Calculations with PET-OMAD-S in UPET 0.3.1 supplied the surface energy and mean nearest-neighbour distance shown here for 9 films that contain sulfur.

```
crystal,crystal structure,film,surface energy (J/m²),mean nearest-neighbour distance (Å)
Li2Bi2Se3S(100),Imm2,8.4 Å,0.3,2.6860
Cd3SeS2(010),Imm2,18.8 Å,0.4,2.5139
Ge2SnSe2S(11-20),P3m1,5.9 Å,0.5,2.4984
Li2S(110),antifluorite,6.1 Å,0.6,2.3881
Cu2S(001),P4_32_12,5.2 Å,0.6,2.1623
Hg2SeS(010),Cm,6.4 Å,0.2,2.4991
GeSnTeS(11-20),R3m,8.2 Å,0.3,2.5819
FeSbS(010),P2_1/c,11.7 Å,1.0,2.2616
Cd2SeS(110),P4/mmm,11.1 Å,0.3,2.6876
```

Mean nearest-neighbour distance and surface energy tend to move in opposite directions here: where the mean nearest-neighbour distance is larger, the surface energy is usually lower. Li2Bi2Se3S(100) and Hg2SeS(010) run against this tendency: Li2Bi2Se3S(100) has the larger mean nearest-neighbour distance of the two (2.6860 Å against 2.4991 Å), yet its surface energy is higher (0.3 J/m² against 0.2 J/m²).